The values of band gap and effective electron mass shown here for 6 sheets that contain oxygen were obtained from calculations with r2SCAN, run in VASP. The calculations start from structures that had previously been relaxed with r2SCAN+rVV10.

```
crystal          form  band gap (eV)  electron mass (mₑ)
CdH2O2       3 layers            2.5               0.328
NiH2O2   single layer            1.8               0.717
CrClO    single layer            1.6               1.158
WMoO6    single layer            1.5               0.521
ZnPbO2       2 layers            1.4               0.387
Tl2O         4 layers            1.0               0.341
```

No clear connection between band gap and effective electron mass can be seen among these crystals. Among these crystals, CdH2O2 has the largest band gap, 2.5 eV, and Tl2O has the smallest, 1.0 eV.